Calculations with VASP at the r2SCAN level have now been completed for 13 crystals that contain fluorine, and the table gives their maximum atomic spin moments. The crystal structures used here had been relaxed beforehand with PBE+U. The mean atomic mass is not a calculated result but follows from the formula.

<table>
<tr><th>crystal</th><th>max. spin moment of an atom (μB)</th><th>mean atomic mass (u)</th></tr>
<tr><td>CrTl3F6 (Fm-3m)</td><td>2.9</td><td>78</td></tr>
<tr><td>CsVTl2F6 (R-3)</td><td>1.9</td><td>71</td></tr>
<tr><td>Hf2MnAu2F14 (C2/m)</td><td>4.6</td><td>56</td></tr>
<tr><td>Cs3NaFe2F8 (C2)</td><td>3.7</td><td>49</td></tr>
<tr><td>CsCrCdF6 (Imma)</td><td>2.9</td><td>46</td></tr>
<tr><td>CsMnOF3 (Pbam)</td><td>3.5</td><td>43</td></tr>
<tr><td>Rb3FeF6 (Fm-3m)</td><td>4.3</td><td>43</td></tr>
<tr><td>RbNiRhF6 (Imma)</td><td>1.7</td><td>40</td></tr>
<tr><td>V3BiO4F6 (I4/mmm)</td><td>1.8</td><td>39</td></tr>
<tr><td>Fe3SbO4F3 (R32)</td><td>3.6</td><td>37</td></tr>
<tr><td>CsScMn2F10 (Pmma)</td><td>3.9</td><td>34</td></tr>
<tr><td>Na2GaFeF7 (Imma)</td><td>3.7</td><td>28</td></tr>
<tr><td>NaMnOF3 (P2_1)</td><td>2.9</td><td>25</td></tr>
</table>

No clear connection between maximum atomic spin moment and mean atomic mass appears in these results. Among these crystals, Hf2MnAu2F14 has the largest maximum atomic spin moment (4.6 μB) and RbNiRhF6 the smallest (1.7 μB).